We calculated the mean nearest-neighbour distance and density for 17 crystals of space group P-3m1 using PET-MAD-S 1.6 in UPET 0.3.1, and the results are gathered in the table. The mean atomic mass column is derived from the formula and is not a computed property.

```
crystal,mean atomic mass (u),mean nearest-neighbour distance (Å),density (g/cm³)
CaBe2N2,17.22,1.8698,3.14
Mg2NF,20.40,2.1844,2.92
Al2InF9,28.31,1.8243,3.48
K2PdC2,41.73,2.1031,2.92
Cs2ZrF6,52.34,2.2566,4.45
GaAl3As4,56.29,2.6326,5.05
LuF3,57.99,2.2029,7.02
VWN2,65.70,2.1016,11.62
Zr4Mo2CN,72.85,2.4536,7.42
TaNbN2,75.47,2.2027,11.77
CaZn2Sb2,82.87,2.7913,5.41
CsTlCl2,102.05,3.3086,4.51
GaAg9Sn2,106.50,2.9178,9.61
Lu2ScIn9,119.02,3.1792,8.53
KTlI2,124.32,3.5342,4.66
InAu3Ge4,124.53,2.6935,9.96
Pb3Te2Se,159.30,3.1917,7.95
```

Looking down the table, you will see that a higher mean atomic mass mostly comes with a larger mean nearest-neighbour distance, although not in every case. GaAl3As4 runs against this trend. Its mean nearest-neighbour distance is larger than that of TaNbN2 (2.6326 Å against 2.2027 Å), yet its mean atomic mass is lower (56.29 u against 75.47 u). At 3.5342 Å, KTlI2 tops the table in mean nearest-neighbour distance, while Al2InF9 sits at the bottom with 1.8243 Å.